Calculated volume per atom and density of crystals of two elements

We calculated the volume per atom and density of 17 crystals of two elements using PBE as implemented in VASP. The table below collects the values. No calculation was needed for the mean atomic mass, which followed from each formula.

| crystal | structure | volume per atom (Å³) | mean atomic mass (u) | density (g/cm³) |
|---|---|---|---|---|
| Li3H | Cu3Au type | 14.3 | 5 | 0.6 |
| K2F | P4/mmm | 41.4 | 32 | 1.3 |
| Ca2F | R-3m | 25.9 | 33 | 2.1 |
| BP2 | P2/m | 14.0 | 24 | 2.9 |
| CrF | CsCl type | 13.7 | 35 | 4.3 |
| Al4Ga3 | R-3m | 17.5 | 45 | 4.3 |
| ScCd2 | rutile | 33.0 | 90 | 4.5 |
| Al5Cu3 | Pmmm | 14.5 | 41 | 4.7 |
| InH | P4/mmm | 16.1 | 58 | 6.0 |
| BiS3 | P6_3/mmc | 20.4 | 76 | 6.2 |
| Zn2O | I4/mcm | 12.4 | 49 | 6.6 |
| Cd3Te | Cu3Au type | 25.9 | 116 | 7.5 |
| PdTe3 | Cu3Au type | 25.3 | 122 | 8.0 |
| Ta2H3 | P4/mmm | 10.1 | 73 | 12.0 |
| V2Ir | cubic Laves | 13.4 | 98 | 12.1 |
| W2Si | I4/mcm | 14.7 | 132 | 14.9 |
| W3Mo | Pm-3n | 16.4 | 162 | 16.4 |

Knowing the volume per atom of a crystal here said little about its density. A crystal's density is its mean atomic mass over its volume per atom. In practice, with u and Å³ as units, the quotient was multiplied by 1.6605 to express it in g/cm³.

Among the 3 crystals that contain fluorine, the volume per atom averaged 27.0 Å³, against 17.7 Å³ among the rest. Among these crystals, K2F had the largest volume per atom, at 41.4 Å³, and Ta2H3 the smallest, at 10.1 Å³.